## Computed maximum atomic spin moment and density of states near the Fermi level for arsenic-doped crystals

The table that follows gathers 7 arsenic-doped crystals together with their maximum atomic spin moment and density of states near the Fermi level. The values are not measured but calculated, with r2SCAN as implemented in VASP.

| crystal | crystal structure | defect | max. spin moment of an atom (μB) | DOS within 0.4 eV of the Fermi level (states/eV per atom) |
|---|---|---|---|---|
| FeCo | CsCl type | As-doped, cell of 32 atoms | 3.1 | 0.46 |
| Co | hcp | As-doped, cell of 36 atoms | 1.8 | 0.84 |
| BeCo | CsCl type | As-doped, cell of 32 atoms | 0.5 | 0.79 |
| MnPtSb | half-Heusler | As-doped, cell of 24 atoms | 4.2 | 0.31 |
| Cs2TiPCl | P-6m2 | As-doped, cell of 35 atoms | 1.4 | 0.47 |
| NiMoSi | half-Heusler | As-doped, cell of 24 atoms | 1.5 | 0.62 |
| MnCo2Si | Heusler | As-doped, cell of 32 atoms | 3.2 | 0.29 |

On the whole, crystals with a higher density of states near the Fermi level have a smaller maximum atomic spin moment, although there are exceptions. Consider As-doped Co and As-doped Cs2TiPCl. The density of states near the Fermi level is 0.84 states/eV per atom for As-doped Co and 0.47 states/eV per atom for As-doped Cs2TiPCl, so As-doped Co has the higher density of states near the Fermi level. Its maximum atomic spin moment, however, is larger: 1.8 μB, as against 1.4 μB. Of the crystals in the table, As-doped MnPtSb has the largest maximum atomic spin moment, 4.2 μB, and As-doped BeCo the smallest, 0.5 μB.